For 7 point defects in crystals that contain zinc, PBE calculations in GPAW yield the maximum shift of a host atom and density of states near the Fermi level shown in the table.

```json
[
  {"crystal": "CaZn2BiAs", "crystal structure": "P3m1", "defect": "Zn vacancy (4-fold site), cell of 29 atoms", "max. shift of a host atom (Å)": 0.377, "DOS within 0.4 eV of the Fermi level (states/eV per atom)": 0.2},
  {"crystal": "ZnAg", "crystal structure": "CsCl type", "defect": "Ag vacancy, cell of 31 atoms", "max. shift of a host atom (Å)": 0.164, "DOS within 0.4 eV of the Fermi level (states/eV per atom)": 0.3},
  {"crystal": "Y2ZnRh", "crystal structure": "P4/mmm", "defect": "Y-on-Zn antisite, cell of 32 atoms", "max. shift of a host atom (Å)": 0.133, "DOS within 0.4 eV of the Fermi level (states/eV per atom)": 0.8},
  {"crystal": "Zr4ZnGeC2", "crystal structure": "P-6m2", "defect": "C vacancy, cell of 31 atoms", "max. shift of a host atom (Å)": 0.096, "DOS within 0.4 eV of the Fermi level (states/eV per atom)": 0.6},
  {"crystal": "TiZnGa2", "crystal structure": "P4/mmm", "defect": "Zn-on-Ti antisite, cell of 32 atoms", "max. shift of a host atom (Å)": 0.086, "DOS within 0.4 eV of the Fermi level (states/eV per atom)": 0.4},
  {"crystal": "ZnCu3", "crystal structure": "P-6m2", "defect": "Zn vacancy, cell of 35 atoms", "max. shift of a host atom (Å)": 0.078, "DOS within 0.4 eV of the Fermi level (states/eV per atom)": 0.3},
  {"crystal": "ZnBe4Cu", "crystal structure": "F-43m", "defect": "Cu vacancy, cell of 47 atoms", "max. shift of a host atom (Å)": 0.077, "DOS within 0.4 eV of the Fermi level (states/eV per atom)": 0.2}
]
```

We see no clear trend linking the maximum shift of a host atom to the density of states near the Fermi level in these data.